### Elastic constant C44, elastic constant C11 and bulk modulus in a set of crystals of space group I-4m2

The table below lists the elastic constant C44, elastic constant C11 and bulk modulus of 14 crystals of space group I-4m2, all of which were calculated with MACE-MPA-0 in MACE 0.3.16.

| crystal | C44 (GPa) | C11 (GPa) | bulk modulus (GPa) |
|---|---|---|---|
| AlGa2Bi3 | 24 | 73.0 | 45.03 |
| In3SbP2 | 30 | 90.5 | 55.91 |
| AlIn2As3 | 36 | 101.0 | 58.66 |
| Al3Ga4As6P | 49 | 132.8 | 74.24 |
| CaNiCuP2 | 53 | 187.1 | 88.29 |
| La2ZnMo3O10 | 27 | 229.0 | 103.06 |
| AlIn2N3 | 85 | 233.1 | 136.81 |
| Si2C | 85 | 243.7 | 142.76 |
| ErNiRuSi2 | 72 | 219.8 | 148.64 |
| Hf4CN | 94 | 321.9 | 170.26 |
| HfCoNiSi2 | 98 | 265.8 | 173.06 |
| TiMoN | 87 | 439.4 | 200.54 |
| HfNbSi2O8 | 94 | 346.1 | 203.51 |
| FeCoB2 | 196 | 337.3 | 241.60 |

The elastic constant C44 ranges from 24 GPa for AlGa2Bi3, which has the lowest elastic constant C44, up to 196 GPa for FeCoB2, which has the highest elastic constant C44. In most cases, the crystals with a higher bulk modulus are also the ones whose elastic constant C44 is higher, so the two properties tend to rise together. One exception can be seen when comparing La2ZnMo3O10 with AlIn2As3. Although La2ZnMo3O10 has the higher bulk modulus (103.06 GPa against 58.66 GPa), its elastic constant C44 of 27 GPa is lower than that of AlIn2As3, which is 36 GPa.